**A computational survey of minimum direct gap and effective electron mass in crystals that contain gallium**

This table collects EV93 results for the minimum direct gap and effective electron mass of 7 crystals that contain gallium. I performed the calculations with VASP 6.6.1. For the crystal structures, I relied on a prior relaxation performed with r2SCAN. The column of mean atomic masses reflects only the composition given by each formula, not the calculations.

```
crystal     structure  minimum direct gap (eV)  electron mass (mₑ)  mean atomic mass (u)
AlGaAu2S4         I-4                     0.94                0.17                    77
Ga2CuAgO4       P-6m2                     1.23                0.44                    47
GaIn3Cd2O8       R-3m                     1.57                0.21                    55
MgGa2Se4        I-42m                     1.79                0.20                    69
Zn2GaIn3O8       R-3m                     1.97                0.23                    48
Mg2GaIn3O8       R-3m                     2.57                0.29                    42
LiGaS2          I-42d                     3.71                0.50                    35
```

The minimum direct gap ranges from 0.94 eV for AlGaAu2S4 to 3.71 eV for LiGaS2. I observe a tendency for the minimum direct gap to decrease as the mean atomic mass increases, with some exceptions. An exception: MgGa2Se4 has a higher mean atomic mass than Ga2CuAgO4 (69 u against 47 u), yet its minimum direct gap of 1.79 eV is larger than the 1.23 eV of Ga2CuAgO4.

The calculations say nothing about whether each of these crystals can be produced, and some have so far only been described on paper.